Crystals that contain silicon: density of states near the Fermi level, formation energy and volume per atom

I calculated the density of states near the Fermi level, formation energy and volume per atom of 15 crystals that contain silicon with PBEsol, running VASP, and set out the values in the table below.

```
crystal       structure  DOS within 0.2 eV of the Fermi level (states/eV per atom)  formation energy (eV/atom)  volume per atom (Å³)
HfVSi2             R-3m                                                       0.82                      -0.410                  15.2
AlCo5Si4         P4/mmm                                                       0.76                      -0.583                  10.6
MgCrSi               C2                                                       0.66                       0.084                  15.5
TiPt3Si4             Pm                                                       0.57                      -0.676                  15.0
ZrTaSiGe             Pm                                                       0.48                      -0.602                  16.6
CdSiSb2          P4/mmm                                                       0.47                       0.287                  22.7
La2CuPdSi4         Amm2                                                       0.45                      -0.619                  18.8
NbPdW2Si5            Cm                                                       0.43                      -0.346                  14.1
NiCuSi2          Pmn2_1                                                       0.40                      -0.240                  12.5
TiSiGe             Fdd2                                                       0.36                      -0.571                  14.6
La2PdSi6           Amm2                                                       0.36                      -0.536                  19.9
Ni2PdPtSiGe3         Pm                                                       0.32                      -0.479                  14.2
CoNi3Si3Ge           Pm                                                       0.28                      -0.544                  12.0
La2FeSiO6        P4/mmm                                                       0.21                      -2.815                  10.9
Si2Sn3Pb3          Pmm2                                                       0.19                       0.259                  32.9
```

The density of states near the Fermi level ranges from 0.19 states/eV per atom for Si2Sn3Pb3 to 0.82 states/eV per atom for HfVSi2. I can see no clear relation between volume per atom and density of states near the Fermi level in this table.